The band gap and lattice parameter a of 12 crystals of space group Fddd are given below. These values come from calculations with PBEsol in GPAW 26.7.0.

| crystal | band gap (eV) | a (Å) |
|---|---|---|
| Na2SO4 | 5.104 | 5.88 |
| Cs2NaTaS4 | 2.762 | 6.61 |
| Cs2TaAgS4 | 2.494 | 5.88 |
| Cs2LiVS4 | 1.556 | 5.83 |
| K2LiVS4 | 1.467 | 5.76 |
| Cs2Pd3Se4 | 1.036 | 6.41 |
| K2VAgSe4 | 0.938 | 5.87 |
| Na2Pd3Se4 | 0.394 | 6.56 |
| ZrSi2 | 0.000 | 5.07 |
| TiGe2 | 0.000 | 5.00 |
| TaSi2 | 0.000 | 4.76 |
| TiSi2 | 0.000 | 4.77 |

The band gap and the lattice parameter a go roughly hand in hand here. A larger band gap generally comes with a larger lattice parameter a. An example against the trend is Cs2LiVS4 compared with Na2Pd3Se4. With 1.556 eV against 0.394 eV, Cs2LiVS4 has the larger band gap. Its lattice parameter a, however, is smaller: 5.83 Å against 6.56 Å. Of all the crystals, Cs2NaTaS4 has the largest lattice parameter a, with 6.61 Å. At the other end stands TaSi2, with 4.76 Å. Some crystals here contain silicon, namely 3 of them. Their lattice parameter a averages 4.87 Å. The rest average 5.98 Å.